Fluorine-doped crystals that contain nitrogen: distance to the site's neighbours, density of states near the Fermi level and substitution energy

Each row of the table is one of 6 fluorine-doped crystals that contain nitrogen. The columns hold distance to the site's neighbours, density of states near the Fermi level and substitution energy. These were obtained from calculations with PBE in Quantum ESPRESSO 7.5.

\begin{tabular}{lrrrrr}
\hline
crystal & crystal structure & defect & mean distance to neighbours (Å) & DOS within 0.4 eV of the Fermi level (states/eV per atom) & substitution energy (eV) \\
\hline
WMoN2 & P3m1 & F-doped, cell of 32 atoms & 2.39 & 0.43 & 1.240 \\
Ta6CN2 & P-31m & F-doped, cell of 27 atoms & 2.31 & 0.40 & 2.424 \\
TaMoN & P4/nmm & F-doped, cell of 24 atoms & 2.40 & 0.34 & 1.534 \\
HfN & NiAs type & F-doped, −3\% biaxial strain in the (0001) plane, cell of 36 atoms & 2.35 & 0.31 & 0.938 \\
Hf3TiC2N2 & P4mm & F-doped, cell of 32 atoms & 2.47 & 0.26 & -0.986 \\
Zr4C3N & R-3m & F-doped, cell of 32 atoms & 2.48 & 0.24 & -0.448 \\
\hline
\end{tabular}

The density of states near the Fermi level is highest for F-doped WMoN2 (0.43 states/eV per atom) and lowest for F-doped Zr4C3N (0.24 states/eV per atom). Crystals with a higher substitution energy mostly have a higher density of states near the Fermi level as well. Compare F-doped Ta6CN2 with F-doped WMoN2. The substitution energy is 2.424 eV for F-doped Ta6CN2 and 1.240 eV for F-doped WMoN2, so it is higher for F-doped Ta6CN2. The density of states near the Fermi level is 0.40 states/eV per atom for F-doped Ta6CN2 and 0.43 states/eV per atom for F-doped WMoN2, which is lower for F-doped Ta6CN2.

The workflow treats the defects as neutral. The reference for exchanged atoms is the pure elements.